The table lists the distance to the site's neighbours and change in volume per atom of 11 point defects in crystals that contain barium, calculated with PBE in Quantum ESPRESSO 7.5.

| crystal | crystal structure | defect | mean distance to neighbours (Å) | change in volume (%) |
|---|---|---|---|---|
| BaHg | CsCl type | Al-doped, cell of 32 atoms | 3.6169 | -0.244 |
| Ba2LiOsO6 | Fm-3m | 12.5% Sr | 2.8452 | -1.199 |
| Ba3N | P6_3/mcm | 5.56% Ca | 2.4164 | -1.926 |
| BaCdSbF | P4/nmm | 25% Te | 3.0503 | 1.323 |
| BaPt5 | P6/mmm | 10% Zn | 2.6730 | -0.435 |
| Ba2SrTi3O9 | P4mm | Ga-doped, cell of 30 atoms | 2.0087 | -0.220 |
| Ba2ScTaO6 | Amm2 | 8.33% P | 2.4417 | 6.928 |
| Ba2LaTaO6 | R-3 | 16.7% N | 2.0648 | 1.815 |
| Ba2SrO3 | P-3m1 | 12.5% La | 2.5235 | -2.092 |
| BaPtP | P2_13 | 25% K | 3.6821 | -1.005 |
| BaNaLi4Si2 | Pmm2 | 25% Ga | 2.6974 | -2.781 |

Among the entries, the largest distance to the site's neighbours belongs to BaPtP with 25% K, at 3.6821 Å, and the smallest to Ga-doped Ba2SrTi3O9, at 2.0087 Å. The distance to the site's neighbours shows no systematic dependence on the change in volume per atom among these crystals. The 5 crystals that contain oxygen have a mean distance to the site's neighbours of 2.3768 Å, the others one of 3.0227 Å.